### Calculated band gap and formation energy for crystals of space group C2 that contain oxygen

For 11 crystals of space group C2 that contain oxygen, band gap and formation energy were computed with PBE, using VASP, and are collected below. The mean atomic mass is not a calculated result but follows directly from the formula. Band gaps calculated with PBE are usually smaller than measured ones. Calculations of this type leave open whether all these crystals can be made, and a number of them exist only on paper.

\begin{tabular}{lrrr}
\hline
crystal & band gap (eV) & formation energy (eV/atom) & mean atomic mass (u) \\
\hline
WC3O8 & 0.0 & -0.955 & 29 \\
Ti3Ge3S2O2 & 0.0 & -0.965 & 46 \\
Ti3Sn3S2O2 & 0.0 & -1.023 & 60 \\
K4IrRuO6 & 0.0 & -1.109 & 45 \\
Li4ZrPbO6 & 2.4 & -2.092 & 35 \\
Li4Hf2WMoO12 & 2.8 & -2.528 & 43 \\
Lu2Y2S3O3 & 3.0 & -2.672 & 67 \\
LuTaO4 & 3.1 & -3.242 & 70 \\
HfTi2O6 & 3.7 & -3.125 & 41 \\
TiGe2O6 & 4.0 & -2.092 & 32 \\
LaScSi2O7 & 4.6 & -3.188 & 32 \\
\hline
\end{tabular}

Mean band gap: 1.0 eV for the 3 crystals that contain sulfur, 2.6 eV for all others. Sorting by formation energy roughly reverses the order by band gap, with a higher formation energy usually meaning a smaller band gap. Not every pair follows the tendency. The formation energy of TiGe2O6 is higher than that of Lu2Y2S3O3 (-2.092 eV/atom versus -2.672 eV/atom), while its band gap of 4.0 eV is larger than the 3.0 eV of Lu2Y2S3O3.